The following table gives minimum direct gaps for 8 crystals of space group P3m1 that contain oxygen. The values were obtained from HSEsol calculations performed with VASP 6.6.1. All calculations start from geometries previously relaxed with r2SCAN. Mean atomic mass is included as a quantity fixed by the formula, independent of the calculations.

| crystal | minimum direct gap (eV) | mean atomic mass (u) |
|---|---|---|
| LaAlO3 | 3.07 | 43 |
| TiSi2GeO8 | 6.32 | 25 |
| Mg4SiGeO8 | 5.82 | 23 |
| LaScO3 | 4.15 | 46 |
| ZrHfGeO6 | 3.70 | 49 |
| LaYO3 | 5.27 | 55 |
| ZrHfSnO6 | 4.57 | 54 |
| ZrHfTiO6 | 3.57 | 46 |

- No clear relation between minimum direct gap and mean atomic mass is evident in this table.
- Separating the table into the 3 crystals that contain germanium and the rest gives mean values of minimum direct gap of 5.28 eV and 4.13 eV, respectively.
- Among the crystals listed, TiSi2GeO8 has the largest minimum direct gap (6.32 eV) and LaAlO3 the smallest (3.07 eV).